Crystals of two elements and their minimum direct gap, mean nearest-neighbour distance and density

Below are 16 crystals of two elements. We calculated their minimum direct gap, mean nearest-neighbour distance and density with r2SCAN+rVV10, using VASP. The mean atomic mass is taken from the formula. It is not a result of the calculations.

```
crystal               mean atomic mass (u)  minimum direct gap (eV)  mean nearest-neighbour distance (Å)  density (g/cm³)
Li2O (Pn-3m)                          9.96                      3.7                               1.7918              1.4
NaN3 (R-3m)                          16.25                      4.8                               1.4997              1.9
HS (P4_12_12)                        16.53                      4.0                               1.3558              1.7
BP (wurtzite)                        20.89                      2.9                               1.9549              3.0
NaF (zinc blende)                    20.99                      6.2                               2.1764              2.2
P2O3 (Fd-3m)                         21.99                      4.6                               1.6523              2.3
Li2Te (antifluorite)                 47.16                      3.8                               2.8108              3.4
GaP (P-6m2)                          50.35                      1.7                               2.2454              3.6
LiI (I4/mmm)                         66.92                      4.8                               2.8201              3.5
HfO2 (CdI2 type)                     70.16                      5.5                               2.0875              8.6
Te2C (rutile)                        89.07                      1.6                               1.9066              4.1
LuN (rock salt)                      94.49                      1.2                               2.3571             12.0
CuI (zinc blende)                    95.22                      1.7                               2.5926              5.9
ZnTe (zinc blende)                   96.49                      1.8                               2.6364              5.7
InSe (P6_3/mmc)                      96.90                      0.8                               2.6466              5.4
HgTe (P3_121)                       164.09                      0.9                               2.7323              8.7
```

Crystals with a larger mean nearest-neighbour distance tend to have a higher mean atomic mass as well. Take Li2Te and LuN. The mean nearest-neighbour distance of Li2Te is larger (2.8108 Å vs. 2.3571 Å), but its mean atomic mass is lower (47.16 u vs. 94.49 u). This goes against the trend. Compare LiI with CuI as well. The mean nearest-neighbour distance is 2.8201 Å for LiI and 2.5926 Å for CuI. So LiI has the larger mean nearest-neighbour distance. But the mean atomic mass of LiI (66.92 u) is lower than that of CuI (95.22 u). This is a further exception.